Crystals that contain strontium: effective hole mass, band gap and density

The table lists effective hole mass, band gap and density for 10 crystals that contain strontium, calculated with PBE in GPAW.

```
crystal,structure,hole mass (mₑ),band gap (eV),density (g/cm³)
SrLaTlWO6,F-43m,0.985,2.259,7.332
Sr2HfPbO6,Fm-3m,1.286,2.418,7.318
Ba2SrSn3O9,P-3m1,1.019,0.581,6.678
Ba2SrTi3O9,P3m1,1.414,2.401,5.503
SrNbAsO6,P312,7.135,2.275,4.644
SrTiAl2O6,R32,1.346,1.872,4.533
Sr2CdP2,Ibam,0.388,1.035,4.208
Sr2ZnP2,Ibam,0.407,0.807,3.954
SrMgF4,P4/mmm,2.156,5.667,3.843
Rb2SrSnBr6,P2_1/c,0.321,1.734,3.619
```

The effective hole mass ranges from 0.321 mₑ for Rb2SrSnBr6 to 7.135 mₑ for SrNbAsO6. In most cases, the band gap increases as the effective hole mass does. Against this tendency, Ba2SrSn3O9 has a larger effective hole mass than Rb2SrSnBr6 (1.019 mₑ against 0.321 mₑ) and still a smaller band gap (0.581 eV against 1.734 eV).